# Results for crystals that contain fluorine: band gap and maximum atomic spin moment

For 12 crystals that contain fluorine, we calculated the band gap and maximum atomic spin moment with r2SCAN, using the unnamed plane-wave code. The results are collected in the table below. Structural relaxation was carried out separately, with PBE, ahead of these calculations. The mean atomic mass needs no calculation beyond the formula of each crystal.

| crystal | structure | band gap (eV) | max. spin moment of an atom (μB) | mean atomic mass (u) |
|---|---|---|---|---|
| Cs4PtRhF12 | P-3m1 | 0.55 | 0.6 | 59 |
| K2CuF4 | C2/m | 1.20 | 0.8 | 31 |
| Cs2HgMoF6 | Fm-3m | 0.00 | 1.1 | 68 |
| Cs4CrPtF12 | R-3m | 0.00 | 1.7 | 56 |
| Na4CrPtF12 | R-3m | 0.00 | 1.7 | 32 |
| Cs3CoF6 | Fm-3m | 0.00 | 3.1 | 57 |
| Na2CrFeF6 | C2/m | 0.00 | 3.4 | 27 |
| MnGa2FeF10 | C2/m | 1.38 | 4.1 | 31 |
| CaMnF4 | I4/mcm | 3.25 | 4.2 | 29 |
| MnF2 | rutile | 3.04 | 4.2 | 31 |
| K2MgMnF6 | C2/m | 3.53 | 4.3 | 27 |
| Na2MnFeF6 | C2/m | 1.14 | 4.3 | 27 |

Splitting the table, we find a mean maximum atomic spin moment of 4.2 μB for the 5 crystals that contain manganese and of 1.8 μB for all others. Broadly, where the maximum atomic spin moment is larger, the mean atomic mass is lower. The trend does not hold for Cs3CoF6 and K2CuF4. Although the maximum atomic spin moment of Cs3CoF6 is larger (3.1 μB versus 0.8 μB), its mean atomic mass (57 u) is higher than that of K2CuF4 (31 u).